Crystals of space group P3m1: mean nearest-neighbour distance, density and formation energy

The calculations used AM05 in SIESTA 5.4.2 and cover 11 crystals of space group P3m1. For each, the table gives the mean nearest-neighbour distance, density and formation energy.

```
crystal       mean nearest-neighbour distance (Å)  density (g/cm³)  formation energy (eV/atom)
In3SbP2                                      2.61            5.051                      -0.127
Rb2KNb3O9                                    2.08            5.254                      -2.568
AgSbSe2                                      2.62            5.411                       0.013
Zn5Hg3S8                                     2.38            5.616                      -0.532
MgCd3O4                                      2.12            5.723                      -1.393
CdSn3O4                                      2.22            5.896                      -1.088
Ti3Nb3Si2C4                                  2.23            5.940                      -0.808
Ti3Mo3Si2C4                                  2.19            6.343                      -0.565
HgCdTe2                                      2.83            6.723                      -0.269
ZrHfTi2Nb2N6                                 2.17            8.364                      -1.792
NbMoN2                                       2.18            8.822                      -1.024
```

The formation energy mostly increases with the mean nearest-neighbour distance, so a larger mean nearest-neighbour distance usually means a higher formation energy. CdSn3O4 and Ti3Mo3Si2C4 run against this tendency. CdSn3O4 has the larger mean nearest-neighbour distance of the two (2.22 Å against 2.19 Å), yet its formation energy is lower (-1.088 eV/atom against -0.565 eV/atom). Whether all of these crystals can be made is not settled by such calculations. Some of them exist only on paper.